## Calculated lattice parameter a, density of states near the Fermi level and Fermi velocity for crystals with the rock-salt structure that contain arsenic

The table below lists 8 crystals with the rock-salt structure that contain arsenic with their lattice parameter a, density of states near the Fermi level and Fermi velocity. All values were calculated with r2SCAN in VASP.

| crystal | a (Å) | DOS within 0.2 eV of the Fermi level (states/eV per atom) | mean Fermi velocity (×10⁵ m/s) |
|---|---|---|---|
| ErAs | 5.79 | 3.5 | 0.560 |
| TiAs | 5.18 | 0.8 | 4.517 |
| NbAs | 5.26 | 0.9 | 5.698 |
| TaAs | 5.24 | 0.8 | 6.481 |
| ZrAs | 5.46 | 0.5 | 7.487 |
| InAs | 5.68 | 0.5 | 7.903 |
| HfAs | 5.39 | 0.4 | 8.539 |
| AsTe | 5.90 | 0.5 | 15.454 |

Crystals with a higher density of states near the Fermi level mostly have a lower Fermi velocity. NbAs and TiAs go against this tendency. With a density of states near the Fermi level of 0.9 states/eV per atom, NbAs is above TiAs (0.8 states/eV per atom), while the Fermi velocity of NbAs, 5.698 ×10⁵ m/s, is higher than that of TiAs, 4.517 ×10⁵ m/s.